Calculated elastic constant C13 and mean nearest-neighbour distance for crystals that contain cadmium

Calculated values of the elastic constant C13 and mean nearest-neighbour distance for 13 crystals that contain cadmium are collected in the table. The calculations used PET-OMAD-S in UPET.

| crystal | structure | C13 (GPa) | mean nearest-neighbour distance (Å) |
|---|---|---|---|
| Na4MgCd | I422 | 9 | 3.18 |
| Cd2Bi | P6_3/mmc | 36 | 3.07 |
| LaCd4 | I4/mmm | 49 | 2.92 |
| ZnCd4HgTe4Se2 | P3m1 | 30 | 2.69 |
| Cd6TeSe5 | R3 | 35 | 2.65 |
| Cd8Te3Se4S | R3m | 33 | 2.64 |
| Mg3Cd4Se5S2 | R3m | 36 | 2.55 |
| Cd7Se2S5 | I-4m2 | 51 | 2.54 |
| MgCd4SeS4 | I-4m2 | 51 | 2.51 |
| CdGeAs2 | I-42d | 47 | 2.49 |
| Zn3Cd3TeS5 | P3m1 | 42 | 2.40 |
| CdZnS2 | P-4m2 | 58 | 2.38 |
| Zn3CdO4 | P3m1 | 102 | 1.99 |

At the top of the range of mean nearest-neighbour distance is Na4MgCd with 3.18 Å. At the bottom is Zn3CdO4 with 1.99 Å. On the whole, the mean nearest-neighbour distance is smaller where the elastic constant C13 is higher. Against this tendency, LaCd4 has a higher elastic constant C13 than Mg3Cd4Se5S2 (49 GPa against 36 GPa) and still a larger mean nearest-neighbour distance (2.92 Å against 2.55 Å).